The table below lists the density of states near the Fermi level and Fermi velocity of 7 crystals of space group P2/m, calculated with LDA in Quantum ESPRESSO. Before these calculations, all structures were relaxed using PBE. The mean atomic mass is determined by the formula and does not depend on the calculations.

| crystal | DOS within 0.2 eV of the Fermi level (states/eV per atom) | mean atomic mass (u) | mean Fermi velocity (×10⁵ m/s) |
|---|---|---|---|
| CoNi2Pt | 1.417 | 92.85 | 2.47 |
| Ni2PdPt | 1.675 | 104.72 | 2.48 |
| Ni3Pt | 1.561 | 92.79 | 2.54 |
| AgW3 | 0.659 | 164.85 | 3.71 |
| Cu2AgIr | 0.751 | 106.80 | 3.81 |
| PtIr3 | 1.306 | 192.94 | 4.66 |
| NiCu2Ag | 0.541 | 73.41 | 4.82 |

Crystals with a higher Fermi velocity tend to have a lower density of states near the Fermi level, although the trend is not perfect. The trend does not hold everywhere. Compare PtIr3 and AgW3, with a Fermi velocity of 4.66 ×10⁵ m/s and 3.71 ×10⁵ m/s respectively. Although PtIr3 has the higher Fermi velocity, its density of states near the Fermi level of 1.306 states/eV per atom is higher than the 0.659 states/eV per atom found for AgW3. Of the crystals in the table, 4 contain platinum. Their mean density of states near the Fermi level is 1.490 states/eV per atom, whereas that of the rest is 0.650 states/eV per atom.